**Calculated band gap on the k-point mesh and maximum atomic spin moment for crystals of space group Immm**

We calculate the band gap on the k-point mesh and maximum atomic spin moment of 18 crystals of space group Immm with r2SCAN, running VASP, and collect the results in this table. A prior relaxation with PBE+U provides the crystal structures for these calculations. Gaps under 0.1 eV are given as zero.

```
crystal      gap on the k-point mesh (eV)  max. spin moment of an atom (μB)
CaMn3Pt4O12                           0.0                              4.28
Sr2Fe2CuO5                            0.0                              3.58
MnAgF5                                0.0                              3.33
Cr2In6SnO8                            0.0                              3.65
Sr2CrCu2O5                            0.0                              3.42
NaFe3Ir4O12                           0.0                              3.94
Ca2Ni3O5                              0.0                              1.58
Sr2VCu2O5                             0.0                              1.47
LaCr4Cu3O12                           0.1                              2.65
MgCo2O3                               0.2                              2.59
MnZn2O3                               0.3                              4.50
YMn3Fe4O12                            0.3                              4.06
SrCaMn4O8                             0.4                              3.57
Rb2VAuF8                              0.4                              1.81
Ba2Co3O5                              0.6                              2.48
LuCo7O12                              0.7                              1.91
MnNi2O3                               1.6                              4.42
Zn2Ni11O13                            1.7                              1.65
```

MnZn2O3 has the largest maximum atomic spin moment in the table, at 4.50 μB, and Sr2VCu2O5 has the smallest, at 1.47 μB. The band gap on the k-point mesh and the maximum atomic spin moment show no clear relation in this table. The 6 crystals that contain manganese have a mean maximum atomic spin moment of 4.03 μB. The others average 2.56 μB.